Unnamed-code calculations with r2SCAN gave the volume per atom and minimum direct gap of the 10 crystals that contain zinc in the table. The mean atomic mass is given by the formula rather than calculated.

```
crystal,structure,volume per atom (Å³),mean atomic mass (u),minimum direct gap (eV)
ZnBeS2,R3m,16.98,34.6,3.86
Mg5ZnO6,Amm2,11.05,23.6,3.68
BaSrZn2S2O2,Amm2,18.56,56.5,3.00
MgZn3O4,I-42m,11.80,35.6,1.84
MgZn3Te4,P3m1,29.83,91.4,1.84
Mg2ZnCdO4,Cm,12.87,36.3,1.68
TiZnCS,R3m,16.53,39.3,1.35
MgZnSe2,R-3m,19.67,61.9,1.21
Zn2GeSnAs4,I-4,23.90,77.7,0.48
ZnGeSe3,R-3,23.39,75.0,0.38
```

The minimum direct gap ranges from 0.38 eV for ZnGeSe3 to 3.86 eV for ZnBeS2. A higher mean atomic mass generally goes with a smaller minimum direct gap here, though not in every case. An exception: MgZn3Te4 has a higher mean atomic mass than MgZnSe2 (91.4 u against 61.9 u), yet its minimum direct gap is larger (1.84 eV against 1.21 eV). Compared with Mg2ZnCdO4, BaSrZn2S2O2 too combines a higher mean atomic mass (56.5 u against 36.3 u) with a larger minimum direct gap (3.00 eV against 1.68 eV). The 3 crystals that contain sulfur have a mean minimum direct gap of 2.74 eV, the others one of 1.59 eV.